The table lists the bulk modulus, shear modulus and formation energy of 7 crystals that contain germanium. We calculate all values with PW91 in SIESTA.

```
crystal       structure  bulk modulus (GPa)  shear modulus (GPa)  formation energy (eV/atom)
GeSn        zinc blende                43.9                   29                        0.02
Ge2PbC            P-6m2                57.7                   37                        0.68
Si3Ge5            P-43m                72.2                   53                        0.02
SiGe        zinc blende                72.3                   55                        0.03
Ti2Pt2SiGe        P-4m2               168.3                   62                       -0.90
ZnGeN2              R3m               146.5                   67                       -0.21
ZrGeO4             Cmmm               195.3                   98                       -2.44
```

With 0.68 eV/atom, Ge2PbC reaches the highest formation energy of the set. ZrGeO4 marks the other end with -2.44 eV/atom. The formation energy and the bulk modulus run in opposite directions: where the formation energy is higher, the bulk modulus is usually lower. The trend does not hold for SiGe and GeSn. Although the formation energy of SiGe is higher (0.03 eV/atom against 0.02 eV/atom), its bulk modulus is higher (72.3 GPa against 43.9 GPa).